In UPET, we ran PET-MAD-S 1.6 calculations on 7 crystals of space group P-4m2 that contain tellurium. The table holds the resulting basal-plane lattice thermal conductivity at 300 K, density and lattice parameter a. The mean atomic mass follows from the formula of each crystal, so it is not a calculated result.

```
crystal,basal-plane lattice thermal conductivity at 300 K (W/(m K)),density (g/cm³),mean atomic mass (u),a (Å)
Cd4Te3Se,4,5.634,114,4.56
Cd2TeS,5,5.314,96,4.38
MgCdTe2,6,4.730,98,4.60
Mg4Te3Se,12,3.655,70,4.47
Zn4Te3Se,16,5.556,90,4.24
Zn2TeSe,16,5.478,84,4.16
Mg2TeS,18,3.118,52,4.27
```

On the whole, the mean atomic mass rises with the density: where the density is higher, the mean atomic mass is mostly higher too. One exception is Zn4Te3Se, whose density of 5.556 g/cm³ is higher than the 4.730 g/cm³ of MgCdTe2, whilst its mean atomic mass, 90 u, is lower than 98 u. Although the atoms of MgCdTe2 are heavier than those of Zn4Te3Se, they occupy more space (34.4 Å³ per atom against 27.0 Å³). Since density is mean atomic mass over volume per atom, this explains why MgCdTe2 has the lower density. Of all crystals in the table, Cd4Te3Se has the highest density (5.634 g/cm³), and Mg2TeS has the lowest density (3.118 g/cm³).